**Mean nearest-neighbour distance and net spin moment per atom for films with (110) faces**

For 12 films with (110) faces, unnamed-code calculations at the PBEsol level give the mean nearest-neighbour distance and net spin moment per atom shown below.

| crystal | crystal structure | film | mean nearest-neighbour distance (Å) | net moment per atom (μB) |
|---|---|---|---|---|
| AlFe2Co(110) | – | 8 Å, Co at the surface | 2.40 | 1.314 |
| FeCo(110) | CsCl type | 7.9 Å | 2.38 | 2.224 |
| EuB6(110) | Pm-3m | 8.8 Å | 1.85 | 0.963 |
| Mn2Fe5Si7(110) | – | 14 Å, Mn at the surface | 2.35 | 0.199 |
| Ti3Mn3Rh3SiGe2(110) | – | 13 Å, Si at the surface | 2.51 | 0.195 |
| FeRu2Pb(110) | Heusler | 4.4 Å | 2.51 | 0.610 |
| CoRu2Sn(110) | Heusler | 4.3 Å | 2.48 | 0.611 |
| Mn2Fe2Co(110) | C2/m | 11.1 Å | 2.36 | 1.761 |
| NbVO4(110) | I4_1md | 4.7 Å | 1.85 | 0.333 |
| TiMnRhGe(110) | F-43m | 10.5 Å | 2.51 | 0.245 |
| MnFeNiPt(110) | P4mm | 9.5 Å | 2.47 | 1.924 |
| FeNi2(110) | I4/mmm | 5.2 Å | 2.43 | 1.408 |

Of all entries, FeCo(110) has the largest net spin moment per atom (2.224 μB) and Ti3Mn3Rh3SiGe2(110) the smallest (0.195 μB). The mean nearest-neighbour distance does not follow the net spin moment per atom in any clear way. The 7 crystals that contain iron have a mean net spin moment per atom of 1.349 μB. The others average 0.469 μB.